The table lists maximum atomic spin moment and substitution energy for 10 point defects in crystals that contain calcium. All values are calculated with PBE in GPAW 26.7.0.

| crystal | crystal structure | defect | max. spin moment of an atom (μB) | substitution energy (eV) |
|---|---|---|---|---|
| CaPdBr6 | R-3 | Ir-doped, cell of 32 atoms | 0.4 | 0.04 |
| CaAl2Si2 | P-3m1 | Fe-doped, cell of 30 atoms | 2.4 | 0.79 |
| CaWO4 | I4_1/a | Nb-doped, cell of 24 atoms | 0.1 | 0.90 |
| BaCaF4 | R-3m | Lu-doped, cell of 24 atoms | 0.0 | 1.65 |
| Ca2Ge | I4/mmm | K-doped, +1.5% biaxial strain in the (001) plane, cell of 24 atoms | 0.0 | 1.78 |
| CaH2 | Pnma | Cu-doped, cell of 24 atoms | 0.3 | 3.14 |
| CaS | R-3m | As-doped, +1.2% biaxial strain in the (111) plane, cell of 32 atoms | 0.2 | 3.42 |
| CaCeZr2O7 | Imma | Sb-doped, cell of 44 atoms | 0.3 | 5.14 |
| CsCaCl3 | Cmmm | Bi-doped, −1.5% biaxial strain in the (110) plane, cell of 30 atoms | 0.3 | 6.03 |
| CaCdF4 | R-3m | Au-doped, cell of 24 atoms | 0.6 | 9.97 |

Here, knowing maximum atomic spin moment says little about substitution energy. Substitution energy ranges from 0.04 eV for Ir-doped CaPdBr6 to 9.97 eV for Au-doped CaCdF4. The defects are neutral, and their energies refer to atoms exchanged with the pure elements.